# Results for point defects in crystals that contain nickel: substitution energy and change in volume per atom

Listed below are the substitution energy and change in volume per atom of 10 point defects in crystals that contain nickel. All values were calculated at the LDA level, with the unnamed code used throughout.

| crystal | crystal structure | defect | substitution energy (eV) | change in volume (%) |
|---|---|---|---|---|
| FeCoNi2B4 | Pm | Al-doped, cell of 32 atoms | 1.859 | 1.7 |
| CoNi3Si8 | P4/mmm | Fe-doped, cell of 48 atoms | -0.853 | -0.5 |
| LiNiCu2 | P4/mmm | Mg-doped, cell of 32 atoms | -0.202 | 1.5 |
| NiCu2 | fluorite | Mn-doped, cell of 24 atoms | 0.889 | 1.4 |
| Ni | fcc | Cu-doped, cell of 27 atoms | 0.182 | 0.3 |
| NiPtSi2 | Pmn2_1 | Co-doped, cell of 32 atoms | -0.313 | -0.3 |
| NiPdSi | P-62m | Ga-doped, cell of 27 atoms | 0.487 | 0.6 |
| Ni2Ge | P6_3/mmc | Pd-doped, cell of 36 atoms | 0.366 | 1.5 |
| ZrNi5 | F-43m | Cu-doped, cell of 24 atoms | -0.270 | 0.3 |
| FeNiPt2 | P4/mmm | Pd-doped, cell of 32 atoms | 0.243 | 1.0 |

The largest change in volume per atom in the table is found for Al-doped FeCoNi2B4 (1.7 %), and the smallest for Fe-doped CoNi3Si8 (-0.5 %). Crystals with a higher substitution energy tend to have a larger change in volume per atom as well. Ga-doped NiPdSi goes against this: its substitution energy is higher than that of Mg-doped LiNiCu2 (0.487 eV against -0.202 eV), yet its change in volume per atom is smaller (0.6 % against 1.5 %). When the crystals are divided according to whether they contain silicon, mean changes in volume per atom of -0.1 % (for the 3 that do) and 1.1 % (for the others) are found. Only neutral defects are treated here, and the pure elements serve as the reservoir for exchanged atoms in the energies.